## Results for crystals of the CsCl type: lattice parameter a and Poisson's ratio

The lattice parameter a and Poisson's ratio given here for 8 crystals of the CsCl type were obtained by calculation, with PBEsol as the method and CP2K 2026.2 as the code.

```
crystal  a (Å)  Poisson's ratio
AlCo      2.82           0.2440
MnRh      3.00           0.3016
RuSi      2.92           0.3081
TiZn      3.11           0.3247
RuGe      3.02           0.3394
CuRu      2.93           0.3655
LiAg      3.11           0.3685
InPd      3.26           0.3866
```

The highest Poisson's ratio in this set belongs to InPd (0.3866), and the lowest Poisson's ratio belongs to AlCo (0.2440). Comparing the columns shows that a higher Poisson's ratio mostly accompanies a larger lattice parameter a, even if the pattern has exceptions. Not every pair fits the tendency. The lattice parameter a of TiZn (3.11 Å) is larger than that of CuRu (2.93 Å), but the Poisson's ratio of TiZn, 0.3247, is lower than the 0.3655 found for CuRu.